The table below gives the c-axis Drude plasma energy, product of resistivity and mean free path and volume per atom for 7 crystals of space group P-6m2 that contain tin, all of them calculated with PBEsol in VASP.

```
crystal,c-axis Drude plasma energy (eV),resistivity × mean free path (×10⁻¹⁶ Ω m²),volume per atom (Å³)
Cu2SnSb,6.5,9.88,18.6
Cu2PdSn,7.3,8.32,16.4
SrGeSn,3.7,16.77,28.5
Ni2SnBi,4.7,9.84,17.7
In2Ni3Sn,7.1,12.62,16.8
Cu5Sn,7.3,8.64,13.9
Au2SnBi,6.5,10.92,23.9
```

In this set, the product of resistivity and mean free path is largest for SrGeSn and smallest for Cu2PdSn, at 16.77 ×10⁻¹⁶ Ω m² and 8.32 ×10⁻¹⁶ Ω m² respectively. Crystals with a larger product of resistivity and mean free path tend to have a larger volume per atom as well, although the trend is not strict. I find a departure from this tendency in In2Ni3Sn and Cu2SnSb. The product of resistivity and mean free path is 12.62 ×10⁻¹⁶ Ω m² for In2Ni3Sn and 9.88 ×10⁻¹⁶ Ω m² for Cu2SnSb, so it is larger for In2Ni3Sn, yet the volume per atom of In2Ni3Sn, 16.8 Å³, is smaller than the 18.6 Å³ of Cu2SnSb. The 3 crystals that contain copper have a mean product of resistivity and mean free path of 8.95 ×10⁻¹⁶ Ω m², compared with 12.54 ×10⁻¹⁶ Ω m² for the remaining ones.